### Computed lattice parameter a and lattice parameter b for a set of crystals of space group Imma that contain tin

Calculations with PBEsol, carried out in CP2K 2026.2, gave the lattice parameter a and lattice parameter b of 11 crystals of space group Imma that contain tin shown in the table.

```
crystal    a (Å)  b (Å)
HfSnTe4     7.86  8.253
MoSnSe4     6.79  8.147
SrSnO3      5.77  8.136
TiSnSe4     7.05  7.832
GeSnSe4     7.25  7.811
HfSnSe4     7.39  7.764
ZrSnSe4     7.45  7.746
CaTa2SnO7   7.39  7.467
TiSnS4      6.82  7.457
HfSnS4      7.17  7.390
Sn          5.94  5.940
```

The lattice parameter a ranged from 5.77 Å for SrSnO3 to 7.86 Å for HfSnTe4. Within this table, the lattice parameter a could not be predicted from the lattice parameter b. The 3 crystals that contain hafnium had a mean lattice parameter a of 7.47 Å, compared with 6.81 Å for the remainder. In the series TiSnSe4 7.05 Å, ZrSnSe4 7.45 Å, HfSnSe4 7.39 Å, where only one element changed down a group, the lattice parameter a did not change monotonically.